## Data on crystals that contain nitrogen: density, elastic constant C12 and formation energy

This table collects calculated density, elastic constant C12 and formation energy for 20 crystals that contain nitrogen, obtained with PET-OMat-S as implemented in UPET 0.3.1.

| crystal | density (g/cm³) | C12 (GPa) | formation energy (eV/atom) |
|---|---|---|---|
| Mg6Zn2PN (P4/mmm) | 2.7 | 23.6 | -0.12 |
| Co2IN (P3m1) | 7.1 | 60.5 | 0.35 |
| Al2In4P3N3 (P3m1) | 4.7 | 63.0 | -0.16 |
| In2SN (R-3m) | 6.5 | 63.1 | 0.02 |
| Mn6FePtN2 (P4/mmm) | 8.8 | 69.4 | -0.28 |
| V3In2N (P4_132) | 7.7 | 116.3 | -0.13 |
| Zr3Hf3C2N2 (R-3) | 9.7 | 121.0 | -1.10 |
| YSc2Al2N5 (R-3m) | 4.6 | 122.8 | -1.51 |
| YSc2Ga2N5 (R-3m) | 5.6 | 124.5 | -1.09 |
| VCr4N5 (R-3m) | 6.2 | 137.6 | -0.56 |
| Co4OsN4 (P-43m) | 8.7 | 158.0 | 0.32 |
| Hf3N4 (Fd-3m) | 10.6 | 175.5 | -1.72 |
| NbN (WC type) | 8.0 | 181.2 | -1.15 |
| ZrTiWN3 (P3m1) | 9.5 | 189.6 | -1.15 |
| V3Mo2N5 (R-3m) | 7.4 | 194.0 | -0.70 |
| TaNb4N5 (R-3m) | 9.4 | 205.9 | -0.91 |
| Ti2TaWN2 (P4mm) | 10.8 | 217.9 | -0.56 |
| HfMoN2 (P-6) | 10.8 | 221.5 | -1.05 |
| AlW2N (P6_3/mmc) | 13.1 | 223.8 | -0.09 |
| WN (P6_3/mmc) | 15.9 | 261.7 | -0.28 |

In general, a higher elastic constant C12 goes with a higher density in this table, though not in every case. One case against the tendency: V3Mo2N5, with a higher elastic constant C12 than Zr3Hf3C2N2 (194.0 GPa against 121.0 GPa), has a density of 7.4 g/cm³, which is lower than the 9.7 g/cm³ of Zr3Hf3C2N2. A further exception is found for YSc2Al2N5 and Co2IN: YSc2Al2N5 has the higher elastic constant C12 (122.8 GPa against 60.5 GPa), yet its density is lower, at 4.6 g/cm³ compared with 7.1 g/cm³ for Co2IN.

Some of these crystals exist only on paper, and calculations like these cannot tell which of them can be made.